Table of Fermi velocity and density of states near the Fermi level for crystals that contain hafnium

Listed below are 7 crystals that contain hafnium with their Fermi velocity and density of states near the Fermi level. The values were calculated in VASP 6.6.1 at the SCAN level. Before these calculations, all structures had been relaxed with PBE. Unlike the other columns, the mean atomic mass followed directly from the chemical formula.

```
crystal  structure  mean Fermi velocity (×10⁵ m/s)  DOS within 0.2 eV of the Fermi level (states/eV per atom)  mean atomic mass (u)
HfNbCN         R3m                            6.78                                                        0.3                  74.4
HfMoCN         R3m                            5.28                                                        0.4                  75.1
BaHfBiP        R3m                            5.33                                                        0.4                 138.9
Hf2CN         R-3m                            9.31                                                        0.2                  95.7
HfNbC2       P-6m2                            3.20                                                        0.6                  73.9
HfSiGe2      P-4m2                            3.38                                                        0.3                  88.0
YHf2Ta        Pmm2                            2.89                                                        0.9                 156.7
```

Where the Fermi velocity was higher, the density of states near the Fermi level was usually lower. The tendency did not hold for BaHfBiP and HfSiGe2. BaHfBiP had a Fermi velocity of 5.33 ×10⁵ m/s and a density of states near the Fermi level of 0.4 states/eV per atom, while HfSiGe2 had 3.38 ×10⁵ m/s and 0.3 states/eV per atom, so the higher Fermi velocity came with the higher density of states near the Fermi level.